## Calculated density and mean nearest-neighbour distance for crystals that contain indium

We calculated density and mean nearest-neighbour distance for 10 crystals that contain indium with PET-OMAD-S, using UPET, and put the results in the table below. Just to be clear, the mean atomic mass comes from the formula, not from the calculations.

| crystal | mean atomic mass (u) | density (g/cm³) | mean nearest-neighbour distance (Å) |
|---|---|---|---|
| ScIn3 (Cu3Au type) | 97.4 | 7.4 | 3.1448 |
| ScInSnSe4 (I-4m2) | 84.9 | 5.6 | 2.7229 |
| Ti2In (I4/mmm) | 70.2 | 6.4 | 2.8516 |
| AlIn3Sb3As (Pmm2) | 101.5 | 5.3 | 2.7045 |
| ZrIn3N4 (Pm-3m) | 61.5 | 8.1 | 2.3271 |
| AlIn5As6 (P3m1) | 87.6 | 5.3 | 2.5887 |
| ScAlGaInO6 (R3) | 35.2 | 5.6 | 1.9470 |
| Sc2Ga3InN6 (Pm) | 41.5 | 6.5 | 2.1363 |
| ScAlInN3 (Cc) | 38.1 | 4.8 | 1.9716 |
| In3P2N (P3m1) | 70.1 | 5.3 | 2.3537 |

The range of mean nearest-neighbour distance runs from 1.9470 Å for ScAlGaInO6 up to 3.1448 Å for ScIn3. In most cases, a crystal with a higher mean atomic mass also has a larger mean nearest-neighbour distance. AlIn3Sb3As and Ti2In don't follow the trend. The mean atomic mass of AlIn3Sb3As is 101.5 u, that of Ti2In 70.2 u, yet AlIn3Sb3As has the smaller mean nearest-neighbour distance: 2.7045 Å against 2.8516 Å.